Comparing volume per atom and bulk modulus across crystals that contain hafnium

The following table covers 14 crystals that contain hafnium. It shows their calculated volume per atom and bulk modulus, obtained with SevenNet-l3i5 in SevenNet.

```
crystal	volume per atom (Å³)	bulk modulus (GPa)
HfSiO4 (F-43m)	23.383	107
ScZr3HfAlN2 (P3m1)	17.011	133
ZrHf3Ni7Ge6 (R-3m)	14.188	166
HfGeO3 (cubic perovskite)	13.672	171
Y2ZrHfO7 (Imma)	13.404	167
Zr3HfO8 (Immm)	13.180	199
Zr3HfC4 (Pm-3m)	13.026	229
Zr2Hf3C5 (Immm)	12.824	232
ZrHf3N4 (R-3m)	11.831	257
HfVO4 (P-42_1m)	11.487	208
HfNb2N3 (C2/m)	11.292	263
Hf2SiGeO8 (Pmmm)	10.780	229
HfCrCN (R3m)	10.537	235
Hf2SiGeO8 (I-4)	10.220	225
```

HfNb2N3 has the highest bulk modulus in the table, 263 GPa. At the other end, HfSiO4 has the lowest bulk modulus, 107 GPa. Most crystals with a higher bulk modulus have a smaller volume per atom. This is a tendency, not a strict rule. Not every pair fits. Compare ZrHf3N4 (bulk modulus 257 GPa, volume per atom 11.831 Å³) with Hf2SiGeO8 (I-4) (bulk modulus 225 GPa, volume per atom 10.220 Å³). The bulk modulus is higher for ZrHf3N4, and yet the volume per atom is larger. Another exception is Zr3HfC4 compared with HfVO4. Zr3HfC4 has the higher bulk modulus, 229 GPa against 208 GPa. Yet its volume per atom is larger, 13.026 Å³ compared with 11.487 Å³.